**The minimum direct gap and electron affinity of films with (11-20) faces**

I ran r2SCAN calculations in the unnamed code for 18 films with (11-20) faces, and the table below gives the minimum direct gap and electron affinity that came out of them. For the structures, I took the ones previously relaxed with PBE.

```
crystal             crystal structure    film  minimum direct gap (eV)  electron affinity (eV)
Cd3TeS2(11-20)                  P-3m1   4.0 Å                     2.42                    3.68
ZnCdSe2(11-20)                    R3m  12.6 Å                     1.75                    4.23
Al2Ga2SbAs3(11-20)                R3m  10.4 Å                     1.22                    4.24
Y2Ni2BiSb(11-20)                  R3m   9.1 Å                     0.18                    3.40
Cs4PBr(11-20)                    R-3m   6.2 Å                     0.32                    1.33
Al2AsP(11-20)                     R3m   4.0 Å                     2.53                    3.66
LiNbO3(11-20)                     R3c   7.8 Å                     3.44                    4.08
GaInN2(11-20)                     R3m  10.2 Å                     0.90                    4.61
Bi(11-20)                        R-3m   6.9 Å                     0.55                    4.30
GaIn4Sb5(11-20)                   R3m   9.3 Å                     0.99                    3.90
ZnCdTeSe(11-20)                   R3m  10.9 Å                     1.72                    4.00
GaInAsN(11-20)                    R3m   7.4 Å                     0.49                    4.51
In2SbP(11-20)                    P3m1   4.4 Å                     1.87                    3.58
GaInAs2(11-20)                    R3m   8.4 Å                     1.25                    3.96
GaInSe3(11-20)                    R3c  13.6 Å                     0.88                    5.27
MgZnCdO3(11-20)                  P3m1   6.3 Å                     1.37                    3.98
Ga2InSbAs2(11-20)                P3m1   8.6 Å                     1.18                    3.88
LiGaTe2(11-20)                    R3m  19.8 Å                     0.57                    4.75
```

No crystal in the table has an electron affinity above that of GaInSe3(11-20), which is 5.27 eV, or below that of Cs4PBr(11-20), which is 1.33 eV. In this set of crystals, knowing the minimum direct gap tells you little about the electron affinity.